For this exercise we calculated the densities of states near the Fermi level of 8 crystals of space group Imm2 with PBE, using SIESTA, and collected the results in the table. The crystal structures had been relaxed with PBEsol before these calculations. The mean atomic mass in the table is not a result of the calculations. It follows from the formula alone.

```
crystal,mean atomic mass (u),DOS within 0.2 eV of the Fermi level (states/eV per atom)
InB2PN2,32.57,0.08
AlB2PN2,17.93,0.09
GaB2PN2,25.06,0.12
Ta2AsP,116.95,0.13
CoNiIrSi6,53.15,0.26
HfTaNbN3,82.39,0.32
CoAgIr,119.67,0.87
HfTi3,80.52,1.03
```

In most cases, the crystal with the higher density of states near the Fermi level also has the higher mean atomic mass. A counterexample is found in HfTi3 and Ta2AsP: 1.03 states/eV per atom against 0.13 states/eV per atom in density of states near the Fermi level, so HfTi3 has the higher density of states near the Fermi level, but 80.52 u against 116.95 u in mean atomic mass, so its mean atomic mass is lower.